### Calculated maximum zone-centre phonon frequency without LO shift, minimum optical phonon frequency and mean nearest-neighbour distance of crystals that contain zirconium

For 8 crystals that contain zirconium, the table gives the maximum zone-centre phonon frequency without LO shift, minimum optical phonon frequency and mean nearest-neighbour distance as calculated with PET-OMat-S in UPET 0.3.1.

```
crystal	structure	max. phonon at Γ, no LO shift (cm⁻¹)	min. optical phonon at Γ (cm⁻¹)	mean nearest-neighbour distance (Å)
ZrHfAs4	Pmn2_1	258.27	75	2.73
CaZrNi4Ge4	C2/m	283.05	58	2.47
SrZrO3	cubic perovskite	536.58	-70	2.26
ZrRu2N3	I4/mmm	546.66	-372	2.09
ZrMo2N3	Immm	618.22	-196	2.14
Zr3TaC4	R-3m	673.41	100	2.31
ZrHfV2O8	P422	727.40	-104	1.92
SrMgZrVO6	F-43m	842.75	-246	2.12
```

The table places Zr3TaC4 at one end of the minimum optical phonon frequency range, with 100 cm⁻¹, and ZrRu2N3 at the other, with -372 cm⁻¹. In most cases, a higher minimum optical phonon frequency goes together with a larger mean nearest-neighbour distance. One departure is seen for ZrHfV2O8, whose minimum optical phonon frequency of -104 cm⁻¹ is higher than the -246 cm⁻¹ of SrMgZrVO6, while its mean nearest-neighbour distance of 1.92 Å is smaller than the 2.12 Å of SrMgZrVO6.

We list imaginary phonon frequencies as negative numbers here. Any negative entry shows that the structure is unstable in this form. Whether all of these crystals can be made remains open, since calculations of this kind do not show it. Some exist only on paper.